# Band gap and mean nearest-neighbour distance of crystals of space group R-3m

The table lists the band gap and mean nearest-neighbour distance of 8 crystals of space group R-3m. The values were calculated with WC in SIESTA.

| crystal | band gap (eV) | mean nearest-neighbour distance (Å) |
|---|---|---|
| Y3InN4 | 0.84 | 2.40 |
| MnFeCo3Ni3 | 0.00 | 2.46 |
| BaC2 | 1.14 | 1.87 |
| Y3AlN4 | 0.27 | 2.33 |
| LiPd | 0.00 | 2.61 |
| Al4CdPt | 0.00 | 2.56 |
| Fe3Ni2 | 0.00 | 2.41 |
| Y3GaN4 | 0.61 | 2.35 |

The band gap increases steadily along the series Y3AlN4 0.27 eV, Y3GaN4 0.61 eV, Y3InN4 0.84 eV. The table shows a tendency. The larger the band gap, the smaller the mean nearest-neighbour distance, in most cases. Compare Y3InN4 and Y3AlN4. The band gap is 0.84 eV for Y3InN4 and 0.27 eV for Y3AlN4. The mean nearest-neighbour distance is 2.40 Å for Y3InN4 and 2.33 Å for Y3AlN4. So Y3InN4 has the larger band gap but the larger mean nearest-neighbour distance.